## Point defects in crystals that contain nickel: computed maximum atomic spin moment and density of states near the Fermi level

Each row is one of 6 point defects in crystals that contain nickel. The columns hold the maximum atomic spin moment and density of states near the Fermi level. We calculated them in SIESTA 5.4.2 with PBE. We did not relax the structures with the same method. That step was done with LDA.

| crystal | crystal structure | defect | max. spin moment of an atom (μB) | DOS within 0.4 eV of the Fermi level (states/eV per atom) |
|---|---|---|---|---|
| FeCoNi | Imm2 | B interstitial, cell of 28 atoms | 2.486 | 1.048 |
| MnNiP | P-62m | C-doped, cell of 27 atoms | 2.510 | 0.609 |
| NiCu9Pt2 | P4/mmm | 11.1% Mn | 3.573 | 0.398 |
| Li2FeNiO4 | I-4m2 | Fe-on-Li antisite (site 1 of 2), cell of 32 atoms | 2.657 | 0.604 |
| NiPd | R-3m | 6.25% Al | 0.796 | 1.326 |
| Co3Ni3Pt2 | P-4m2 | 16.7% Cu, +0.8% biaxial strain in the (001) plane | 1.759 | 1.155 |

NiPd with 6.25% Al has the highest density of states near the Fermi level in the table, at 1.326 states/eV per atom. NiCu9Pt2 with 11.1% Mn has the lowest density of states near the Fermi level, at 0.398 states/eV per atom. The order by the density of states near the Fermi level is the exact reverse of the order by the maximum atomic spin moment.